This table holds maximum atomic spin moment and gap between filled and empty levels of 13 point defects in crystals that contain oxygen, each computed with LAK using VASP 6.6.1. The crystal structures had been relaxed with PBEsol before these calculations.

| crystal | crystal structure | defect | max. spin moment of an atom (μB) | gap between filled and empty levels (eV) |
|---|---|---|---|---|
| GeSnO4 | Cmmm | Sn vacancy, cell of 23 atoms | 0.711 | 0.000 |
| Li2TaNbO6 | R3 | Pd-doped, cell of 40 atoms | 0.789 | 0.000 |
| Na5ReO6 | C2/m | O vacancy (site 1 of 2), cell of 35 atoms | 0.853 | 0.020 |
| BaSrTi2O6 | Cm | Fe-doped, cell of 30 atoms | 3.476 | 0.000 |
| AlGaO3 | R32 | F interstitial, cell of 41 atoms | 0.244 | 0.000 |
| TiSiGe2N4O2 | P1 | 25% C | 0.393 | 1.699 |
| Sr2PdO3 | Immm | Au-doped, cell of 30 atoms | 0.306 | 0.088 |
| Zn3CdO4 | Amm2 | 16.7% Cu | 0.698 | 0.174 |
| SiGeN2O | P2_1 | 25% B | 0.287 | 0.000 |
| LuTaO4 | C2/c | W-doped, cell of 24 atoms | 0.773 | 0.850 |
| Si2N2O | Cmc2_1 | Ga-doped, cell of 30 atoms | 0.128 | 0.000 |
| LaLuTa2O8 | C2 | Ta interstitial, cell of 25 atoms | 0.295 | 0.562 |
| SrCu2O2 | I4_1/amd | 25% Co | 1.970 | 1.591 |

In this set, the gap between filled and empty levels does not follow the maximum atomic spin moment in any clear way. Of all entries, Fe-doped BaSrTi2O6 has the largest maximum atomic spin moment at 3.476 μB, while Ga-doped Si2N2O has the smallest at 0.128 μB. Mean maximum atomic spin moment: 1.917 μB for the 3 crystals that contain strontium, 0.517 μB for the rest.